**Point defects in crystals that contain oxygen and their calculated maximum gap near the Fermi level and maximum atomic spin moment**

These 12 point defects in crystals that contain oxygen are listed with their maximum gap near the Fermi level and maximum atomic spin moment, which we calculated with PBE in Quantum ESPRESSO 7.5.

| crystal | crystal structure | defect | max. gap near the Fermi level (eV) | max. spin moment of an atom (μB) |
|---|---|---|---|---|
| ZnIn2O4 | spinel | Zn-on-In antisite, cell of 28 atoms | 0.92 | 0.1 |
| Y2Si2O7 | C2/m | 25% Ga | 4.62 | 0.2 |
| MgH2SeO5 | C2/c | Mg-on-Se antisite, cell of 36 atoms | 1.91 | 0.7 |
| MgZnO2 | R3m | Zn vacancy (site 1 of 2), cell of 31 atoms | 1.61 | 0.4 |
| YAlO3 | R3 | 8.33% P | 2.42 | 0.4 |
| HfO2 | P4_2/nmc | Cu-doped, cell of 24 atoms | 3.79 | 1.0 |
| HfTiO4 | P2_1/m | H interstitial, cell of 25 atoms | 3.11 | 0.2 |
| Ti2MnNiO6 | R3 | Cr-doped, cell of 40 atoms | 0.49 | 3.9 |
| Zr3GeO8 | I-42m | 8.33% V | 1.98 | 0.7 |
| SiO2 | P4_12_12 | 12.5% Sb | 3.26 | 0.2 |
| KBe2BO3F2 | R32 | Be vacancy, cell of 35 atoms | 5.59 | 0.3 |
| NaGaSi2O6 | C2/c | 25% Sb | 1.93 | 0.2 |

Plot maximum gap near the Fermi level against maximum atomic spin moment for this set and you get a scatter without an obvious trend. The largest maximum gap near the Fermi level belongs to the Be vacancy in KBe2BO3F2, at 5.59 eV, and the smallest maximum gap near the Fermi level to Cr-doped Ti2MnNiO6, at 0.49 eV.